Here we have 12 crystals of space group P6_3/mmc that contain carbon. For each one, the volume per atom and formation energy were calculated with PBE in VASP.

| crystal | volume per atom (Å³) | formation energy (eV/atom) |
|---|---|---|
| Hf2SnC | 17.5 | -0.801 |
| Nb4FeC3 | 12.6 | -0.311 |
| Ta2Al3C4 | 11.3 | -0.308 |
| Nb2V2MnC3 | 12.0 | -0.300 |
| V5B2C2 | 10.1 | -0.296 |
| Mo2AlC | 13.4 | -0.206 |
| Re2C | 11.7 | -0.073 |
| Zr9Cr3ReC | 18.3 | -0.068 |
| Ti2Ni3C4 | 9.9 | -0.014 |
| ErFe3BC2 | 11.0 | -0.003 |
| Mn3GeC2 | 10.3 | 0.028 |
| Mn6Bi4C | 18.6 | 0.232 |

Now compare the volume per atom with the formation energy. In this table there is no clear relation between them. Mn6Bi4C has the highest formation energy here, 0.232 eV/atom. Hf2SnC has the lowest, -0.801 eV/atom. Keep in mind that PBE tends to overestimate volumes a little. That makes the densities slightly too low. We should keep in mind that not all of these crystals may be makeable. Calculations of this kind cannot show that. Some exist only on paper.